For this entry we calculated the density of states near the Fermi level, mean nearest-neighbour distance and surface energy of 9 films with (100) faces, using PBEsol as implemented in VASP.

| crystal | crystal structure | film | DOS within 0.2 eV of the Fermi level (states/eV per atom) | mean nearest-neighbour distance (Å) | surface energy (J/m²) |
|---|---|---|---|---|---|
| ZrSi(100) | Pnma | 10.4 Å | 0.54 | 2.56 | 2.577 |
| Hf4CN(100) | Cmmm | 3.8 Å | 0.92 | 2.18 | 2.572 |
| MnGaFeBi(100) | Pmn2_1 | 4.1 Å | 1.01 | 2.53 | 0.991 |
| NiGe(100) | Pnma | 8.0 Å | 0.56 | 2.35 | 2.022 |
| Ru2AsP(100) | Pmn2_1 | 4.8 Å | 1.03 | 2.33 | 1.720 |
| CoNiB2(100) | Pmn2_1 | 8.9 Å | 0.56 | 1.92 | 3.139 |
| Ba2CuO3(100) | Immm | 7.6 Å | 0.22 | 2.12 | 1.007 |
| W2Mo3(100) | C2/m | 10.5 Å | 0.84 | 2.65 | 3.615 |
| CoNi2(100) | C2/m | 12.0 Å | 1.37 | 2.42 | 2.497 |

Knowing the density of states near the Fermi level of a crystal here does not tell you much about its mean nearest-neighbour distance. No crystal in the table has a density of states near the Fermi level above that of CoNi2(100) (1.37 states/eV per atom) or below that of Ba2CuO3(100) (0.22 states/eV per atom).